## Calculation record: mean nearest-neighbour distance and minimum direct gap of crystals that contain tellurium

Calculations with PBEsol in VASP gave the mean nearest-neighbour distance and minimum direct gap of 14 crystals that contain tellurium, which the table reports. The mean atomic mass follows from the chemical formula and is not a result of the calculations.

| crystal | structure | mean nearest-neighbour distance (Å) | minimum direct gap (eV) | mean atomic mass (u) |
|---|---|---|---|---|
| KAlTe2 | I4/mcm | 2.852 | 1.711 | 80 |
| ZnCdHgTe3 | Cm | 2.692 | 0.247 | 127 |
| W3TeO12 | Amm2 | 1.869 | 1.369 | 54 |
| Mg2Cd3Te5 | I-4m2 | 2.796 | 1.252 | 102 |
| Pb6TeSe5 | P-6m2 | 3.004 | 0.773 | 147 |
| Pb2TeSe | R3m | 2.934 | 1.064 | 155 |
| In5CuTe8 | C2 | 2.715 | 0.149 | 118 |
| Mg5TeS4 | R3m | 2.473 | 1.073 | 38 |
| ZnBe2Cd2Te5 | R3m | 2.549 | 1.218 | 95 |
| Pb2TeSe | R-3m | 3.102 | 0.420 | 155 |
| Sr2ZnTeO6 | I4/m | 2.080 | 1.714 | 46 |
| Mg5TeSeS3 | R3m | 2.498 | 1.113 | 42 |
| Zn3HgTe4 | R3m | 2.649 | 0.348 | 113 |
| CaLi3GaTe4 | P-43m | 2.727 | 0.624 | 71 |

The mean nearest-neighbour distance ranges from 1.869 Å for W3TeO12 to 3.102 Å for Pb2TeSe (R-3m). Across the table, the mean nearest-neighbour distance mostly increases with the mean atomic mass. The tendency does not hold for ZnCdHgTe3 compared with KAlTe2. Although the mean atomic mass of ZnCdHgTe3 is higher, at 127 u against 80 u, its mean nearest-neighbour distance of 2.692 Å is smaller than the 2.852 Å of KAlTe2.